# Table of outward shift of the neighbours and defect formation energy for selenium vacancies

For 11 selenium vacancies, outward shift of the neighbours and defect formation energy were computed with MACE-MPA-0+D3(BJ), using MACE 0.3.16, and are collected below.

| crystal | crystal structure | defect | mean outward shift of neighbours (Å) | defect formation energy (eV) |
|---|---|---|---|---|
| Bi4Te3Se3 | Pm | Se vacancy (site 6 of 6), cell of 39 atoms | 0.12 | 1.462 |
| ZrHf3Se3S5 | Cm | Se vacancy (site 2 of 3), cell of 23 atoms | 0.11 | 3.236 |
| Ga3InTeSe3 | P3m1 | Se vacancy (site 2 of 3), −2.4% biaxial strain in the (0001) plane, cell of 31 atoms | -0.34 | 1.706 |
| GaSe | P-6m2 | Se vacancy (site 1 of 2), cell of 31 atoms | -0.27 | 1.674 |
| Al2SeS | P-6m2 | Se vacancy, cell of 31 atoms | -0.33 | 2.949 |
| Sb2Te2Se | P1 | Se vacancy (6-fold site), cell of 29 atoms | -0.07 | 1.741 |
| MgZnCd4Se6 | Pm | Se vacancy (site 2 of 6), cell of 23 atoms | -0.35 | 2.570 |
| W4TeSe7 | P3m1 | Se vacancy (site 2 of 7), cell of 35 atoms | -0.09 | 3.260 |
| Al2TeSe | – | Se vacancy, sheet, cell of 35 atoms | -0.35 | 3.397 |
| MoSeS | P3m1 | Se vacancy (site 2 of 4), cell of 35 atoms | -0.02 | 2.640 |
| Mo2TeSe3 | P3m1 | Se vacancy (site 3 of 3), cell of 23 atoms | 0.06 | 3.080 |

Knowing the outward shift of the neighbours of a crystal here says little about its defect formation energy.